Films with (110) faces: work function and density of states near the Fermi level

This memo covers 9 films with (110) faces. For each, work function and density of states near the Fermi level were calculated with PBE, using Quantum ESPRESSO. The crystal structures were relaxed beforehand with LDA.

```
crystal       crystal structure                    film  work function (eV)  DOS within 0.2 eV of the Fermi level (states/eV per atom)
RuSi(110)             CsCl type                  10.2 Å                4.95                                                        0.4
WMo(110)                      –   9 Å, W at the surface                4.83                                                        0.7
Mo(110)                       –  9 Å, Mo at the surface                4.60                                                        0.9
TiMo(110)                     –  9 Å, Ti at the surface                4.58                                                        1.6
AgMo(110)                     –  9 Å, Ag at the surface                4.52                                                        0.6
MnZn2Ni(110)             P4/mmm                   7.4 Å                4.40                                                        0.7
Al5Co2(110)                C2/m                  10.4 Å                4.36                                                        0.6
W2Mo(110)                  Cmme                   6.4 Å                4.29                                                        1.0
ZrN(110)              rock salt                   6.4 Å                2.93                                                        0.5
```

RuSi(110) has the largest work function in the table, at 4.95 eV. ZrN(110) has the smallest, at 2.93 eV. There is no clear trend between the density of states near the Fermi level and the work function here.